**Crystals of space group P-6m2: elastic constant C11, elastic constant C12 and Poisson's ratio**

Here are 10 crystals of space group P-6m2 with their elastic constant C11, elastic constant C12 and Poisson's ratio. The values come from PBE calculations run in SIESTA. The mean atomic mass is simply taken from each formula and isn't part of the calculated results.

<table>
<tr><th>crystal</th><th>mean atomic mass (u)</th><th>C11 (GPa)</th><th>C12 (GPa)</th><th>Poisson's ratio</th></tr>
<tr><td>Tl3Br2Cl</td><td>134.7</td><td>21</td><td>14</td><td>0.350</td></tr>
<tr><td>Li6SeC</td><td>16.6</td><td>65</td><td>38</td><td>0.269</td></tr>
<tr><td>Li6CS</td><td>10.7</td><td>74</td><td>39</td><td>0.244</td></tr>
<tr><td>Sc2Te2Se</td><td>84.8</td><td>75</td><td>57</td><td>0.347</td></tr>
<tr><td>Ti2PI</td><td>63.4</td><td>137</td><td>60</td><td>0.238</td></tr>
<tr><td>Ti4P2IBr</td><td>57.5</td><td>141</td><td>60</td><td>0.235</td></tr>
<tr><td>Ti4TeSe3</td><td>69.5</td><td>153</td><td>61</td><td>0.237</td></tr>
<tr><td>CdCu2Sn</td><td>89.6</td><td>82</td><td>72</td><td>0.417</td></tr>
<tr><td>HfMoN2</td><td>75.6</td><td>512</td><td>169</td><td>0.244</td></tr>
<tr><td>TaVN2</td><td>65.0</td><td>608</td><td>186</td><td>0.208</td></tr>
</table>

Of all the crystals here, TaVN2 has the lowest Poisson's ratio, 0.208, and CdCu2Sn the highest, 0.417. As a rule, though with exceptions, the elastic constant C11 is lower where the Poisson's ratio is higher.

This does not hold for CdCu2Sn and Li6SeC, though: the Poisson's ratio of CdCu2Sn is higher (0.417 compared with 0.269), yet its elastic constant C11 is higher than that of Li6SeC (82 GPa compared with 65 GPa). A further exception: HfMoN2 has a higher Poisson's ratio than Ti4P2IBr (0.244 and 0.235), and still its elastic constant C11 of 512 GPa is higher than the 141 GPa of Ti4P2IBr. For the 3 crystals that contain titanium, the Poisson's ratio averages 0.237. The others average 0.297.